Calculated Grüneisen parameter, elastic constant C44 and elastic constant C33 of crystals of space group P4/mmm that contain chlorine

This table holds calculated Grüneisen parameter, elastic constant C44 and elastic constant C33 for 6 crystals of space group P4/mmm that contain chlorine. The method was PBEsol, run in VASP 6.6.1.

```
crystal    Grüneisen parameter at 300 K  C44 (GPa)  C33 (GPa)
K2NiCl4                            1.37       8.34         26
K2PtCl4                            1.40       7.37         24
K2PdCl4                            1.41       7.46         24
LuBi2ClO4                          1.43      25.05         95
BaSrCl4                            1.80       9.73         64
NaAgCl2                            2.25       9.74         70
```

Of the crystals listed, 3 contain potassium. Their elastic constant C33 averages 25 GPa, against 76 GPa for the others. Where the elastic constant C33 is higher, the elastic constant C44 is mostly higher too.